For 10 point defects in crystals that contain hafnium, defect formation energy and density of states near the Fermi level were calculated with PBEsol using VASP 6.6.1. The results are tabulated below.

```
crystal     crystal structure                                      defect  defect formation energy (eV)  DOS within 0.4 eV of the Fermi level (states/eV per atom)
ZrHf4N5                  C2/m            H interstitial, cell of 31 atoms                           1.3                                                       0.29
HfTaSi2                  R-3m         Ta-on-Hf antisite, cell of 28 atoms                           1.2                                                       0.51
Hf2Ti6CN7              I4/mmm   N vacancy (site 1 of 3), cell of 31 atoms                           3.3                                                       0.38
HfMo2             cubic Laves                Hf vacancy, cell of 23 atoms                           5.8                                                       0.77
Zr2Hf3CN4                  Cm  Zr vacancy (next to 6 N), cell of 29 atoms                           3.1                                                       0.22
Hf3InN4                 Pm-3m                Hf vacancy, cell of 31 atoms                           2.2                                                       0.19
Hf5CN4                   R-3m            O interstitial, cell of 31 atoms                          −0.5                                                       0.22
HfTi3N4                  R-3m  N vacancy (next to 6 Ti), cell of 31 atoms                           2.9                                                       0.39
HfNi2PdGe2               P4mm         Ni-on-Hf antisite, cell of 24 atoms                           1.3                                                       0.71
ZrHf3                    Pmm2  Hf vacancy (site 3 of 3), cell of 31 atoms                           2.3                                                       0.95
```

The Hf vacancy in HfMo2 has the highest defect formation energy in the table, 5.8 eV. The lowest defect formation energy, −0.5 eV, belongs to the O interstitial in Hf5CN4. No clear link between the defect formation energy and the density of states near the Fermi level appears here.

Only neutral defects are considered. Atoms are exchanged with the pure elements.